The table below lists volume per atom, minimum direct gap, longitudinal speed of sound and density for 14 crystals that contain barium. All values are calculated, using PBEsol in the unnamed code.

| crystal | structure | volume per atom (Å³) | minimum direct gap (eV) | longitudinal speed of sound (km/s) | density (g/cm³) |
|---|---|---|---|---|---|
| Ba2Cu2O3 | C2/m | 20.488 | 2.01 | 3.8 | 5.21 |
| BaCaTi2O6 | Fm-3m | 11.956 | 1.85 | 8.1 | 5.13 |
| BaWO4 | I4_1/a | 16.436 | 4.75 | 3.9 | 6.49 |
| BaLiAgGeSe4 | I-4 | 25.333 | 0.60 | 3.4 | 5.25 |
| Ba2LiReO6 | Fm-3m | 13.067 | 2.02 | 4.7 | 7.16 |
| BaZrO3 | cubic perovskite | 14.614 | 3.36 | 6.8 | 6.28 |
| Ba2AlSbO6 | P4/mmm | 12.735 | 0.87 | 6.6 | 6.77 |
| BaCd2P2 | P-3m1 | 24.678 | 0.83 | 4.3 | 5.71 |
| BaW2O6 | C2/m | 14.907 | 1.30 | 4.6 | 7.44 |
| Ba3TiSn2O9 | P-3m1 | 13.488 | 2.96 | 6.5 | 6.90 |
| Ba2TaInO6 | P4/mmm | 14.236 | 1.98 | 5.9 | 7.77 |
| Ba2TiPbO6 | Fm-3m | 13.945 | 1.67 | 5.9 | 7.45 |
| Ba3Bi2O6 | I4/mmm | 18.951 | 0.94 | 4.1 | 7.38 |
| Ba4ClF7 | Pm | 20.191 | 6.03 | 2.9 | 4.92 |

Of all these crystals, BaCaTi2O6 has the highest longitudinal speed of sound and Ba4ClF7 the lowest. The values are 8.1 km/s and 2.9 km/s. If you sort by volume per atom, the longitudinal speed of sound mostly drops as you go. A larger volume per atom tends to mean a lower longitudinal speed of sound. The trend breaks for BaZrO3 and Ba2LiReO6. Their volumes per atom are 14.614 Å³ and 13.067 Å³, their longitudinal speeds of sound 6.8 km/s and 4.7 km/s. So BaZrO3 has the larger volume per atom but a higher longitudinal speed of sound. Another case is BaCd2P2 against BaWO4. With 24.678 Å³ against 16.436 Å³, BaCd2P2 has the larger volume per atom. Even so, its longitudinal speed of sound is higher: 4.3 km/s for BaCd2P2 and 3.9 km/s for BaWO4. I split the table. The 3 crystals that contain titanium average 6.8 km/s in longitudinal speed of sound. The remaining ones average 4.6 km/s. One caveat: some of these crystals exist only on paper. Whether all of them can be made is not shown by these calculations.